### Table of minimum direct gap, electron affinity and ionisation energy for films that contain magnesium

In this exercise we work with 11 films that contain magnesium, whose minimum direct gap, electron affinity and ionisation energy were computed at the HSE06 level in VASP. Before these calculations, all structures were relaxed with a different method, PBE.

| crystal | crystal structure | film | minimum direct gap (eV) | electron affinity (eV) | ionisation energy (eV) |
|---|---|---|---|---|---|
| Mg2SeS(11-20) | P3m1 | 10.3 Å | 3.90 | 3.00 | 6.89 |
| SrMg2N2(11-20) | P-3m1 | 7.3 Å | 1.49 | 2.40 | 3.89 |
| Mg2TeSe(10-10) | – | 7 Å, Se at the surface | 2.32 | 3.78 | 6.09 |
| MgGeN2(11-20) | P3m1 | 8.1 Å | 1.91 | 3.83 | 5.73 |
| SrMgTeSe(11-20) | R3m | 6.5 Å | 2.53 | 2.27 | 4.79 |
| CaMg2Bi2(11-20) | P-3m1 | 4.8 Å | 1.71 | 3.11 | 4.81 |
| MgZn2CdO4(11-20) | P3m1 | 8.4 Å | 2.72 | 4.09 | 6.81 |
| Mg2Si(110) | – | 11 Å, Mg at the surface | 0.86 | 3.52 | 4.22 |
| MgTe(110) | zinc blende | 16.1 Å | 3.21 | 3.17 | 6.38 |
| Mg2AsI(11-20) | R3m | 4.4 Å | 2.85 | 3.12 | 5.69 |
| Mg3ZnO4(110) | P4/mmm | 10.7 Å | 4.37 | 2.05 | 5.99 |

If the rows are compared pairwise, the one with the higher ionisation energy usually also has the larger minimum direct gap. Mg2TeSe(10-10) runs against this trend. Its ionisation energy is higher than that of Mg2AsI(11-20) (6.09 eV against 5.69 eV), yet its minimum direct gap is smaller (2.32 eV against 2.85 eV). Likewise, compare MgZn2CdO4(11-20) with Mg3ZnO4(110). The ionisation energy of MgZn2CdO4(11-20) is higher (6.81 eV versus 5.99 eV), and still its minimum direct gap of 2.72 eV is smaller than that of Mg3ZnO4(110), which is 4.37 eV. Both Mg2TeSe(10-10) and Mg3ZnO4(110) have close values of ionisation energy (6.09 eV and 5.99 eV), yet Mg2TeSe(10-10) has a minimum direct gap of 2.32 eV and Mg3ZnO4(110) one of 4.37 eV.